### Band gap, density and volume per atom of crystals of four elements

The values below are calculated with PBE in Quantum ESPRESSO 7.5 and cover the band gap, density and volume per atom of 10 crystals of four elements. We take the mean atomic mass from the formula, so it does not depend on the calculations.

| crystal | mean atomic mass (u) | band gap (eV) | density (g/cm³) | volume per atom (Å³) |
|---|---|---|---|---|
| MgZn2Si3N6 (P31m) | 26.95 | 0.92 | 4.12 | 10.86 |
| Al2GaInN4 (P222_1) | 36.82 | 1.82 | 5.05 | 12.11 |
| Sr2ScVO6 (I4/m) | 36.71 | 1.45 | 4.91 | 12.42 |
| TiNbSiC (R3m) | 45.22 | 0.00 | 5.49 | 13.68 |
| La2LuScO6 (P4/mmm) | 59.37 | 2.35 | 6.97 | 14.15 |
| NbMoSi2Ge2 (Pm) | 65.05 | 0.00 | 6.86 | 15.74 |
| Ti2NiPtGe2 (P-4m2) | 82.46 | 0.35 | 8.28 | 16.53 |
| ZnCdBrN (R3m) | 67.93 | 0.00 | 6.36 | 17.74 |
| Y2Zr3Hf2Ti (Fmm2) | 107.04 | 0.00 | 7.33 | 24.25 |
| Cs2TlPb3I9 (P-3m1) | 148.93 | 1.51 | 4.77 | 51.80 |

The volume per atom and the mean atomic mass follow a common tendency, with a larger volume per atom generally going with a higher mean atomic mass. Compared with Al2GaInN4, Sr2ScVO6 has a larger volume per atom (12.42 Å³ against 12.11 Å³) but a lower mean atomic mass (36.71 u against 36.82 u), contrary to the trend. Of all crystals listed, Cs2TlPb3I9 shows the largest volume per atom, at 51.80 Å³, while MgZn2Si3N6 shows the smallest, at 10.86 Å³.